A table of electron affinity and ionisation energy for films that contain carbon

For this exercise we took 7 films that contain carbon and calculated their electron affinity and ionisation energy with optB88-vdW, using CP2K. The results are in the table. Before these calculations, the crystal structures had been relaxed with PBEsol.

\begin{tabular}{lrrrr}
\hline
crystal & crystal structure & film & electron affinity (eV) & ionisation energy (eV) \\
\hline
Li2CO3(001) & C2/c & 8.4 Å & 1.33 & 6.5 \\
KCSN(010) & – & 13 Å, S at the surface & 2.03 & 6.1 \\
K4SeC4S3N4(010) & – & 13 Å, Se at the surface & 2.05 & 6.0 \\
K4C4S3N4O(010) & – & 13 Å, O at the surface & 1.68 & 5.9 \\
SnC(11-20) & wurtzite & 3.6 Å, H-capped & 1.63 & 5.7 \\
K4TeC4S3N4(010) & – & 13 Å, Te at the surface & 2.09 & 5.6 \\
Si2GeC(010) & Cm & 6.9 Å & 4.32 & 4.4 \\
\hline
\end{tabular}

Next we compared the electron affinity with the ionisation energy. Crystals with a larger electron affinity mostly had a lower ionisation energy, though not in every case. Not all crystals followed this. Compared with SnC(11-20), KCSN(010) had a larger electron affinity, 2.03 eV against 1.63 eV, and still a higher ionisation energy, 6.1 eV against 5.7 eV. The ionisation energy was highest for Li2CO3(001) at 6.5 eV and lowest for Si2GeC(010) at 4.4 eV.